## Computed values: gap between filled and empty levels and maximum atomic spin moment of point defects in crystals that contain vanadium

In this example, GPAW and PBE were used to calculate the gap between filled and empty levels and maximum atomic spin moment for 8 point defects in crystals that contain vanadium, and the results are collected in the table below. Before these calculations, the crystal structures had been relaxed with PBEsol.

```
crystal    crystal structure                                                       defect  gap between filled and empty levels (eV)  max. spin moment of an atom (μB)
Hf2TiVO8                  Cm                                                      12.5% N                                       1.7                               0.0
VGaC2                    R3m                           V-on-Ga antisite, cell of 28 atoms                                       0.0                               0.0
Ta3VO10                 Amm2                                                        10% N                                       0.7                               0.2
Li3VO4                Pmn2_1                            Cu interstitial, cell of 33 atoms                                       0.0                               0.3
Li2VCuS4               P-42m                                   Mo-doped, cell of 32 atoms                                       0.1                               0.5
TaV2SbO10                 P4                                  V vacancy, cell of 27 atoms                                       0.4                               0.8
VFeSb           half-Heusler                                 Fe vacancy, cell of 23 atoms                                       0.0                               0.8
VCoNiSi3                 R3m  Co-on-Si antisite (next to 3 Co and 1 Ni), cell of 24 atoms                                       0.3                               1.0
```

Comparing gap between filled and empty levels and maximum atomic spin moment in this table, no clear relation between the two appears.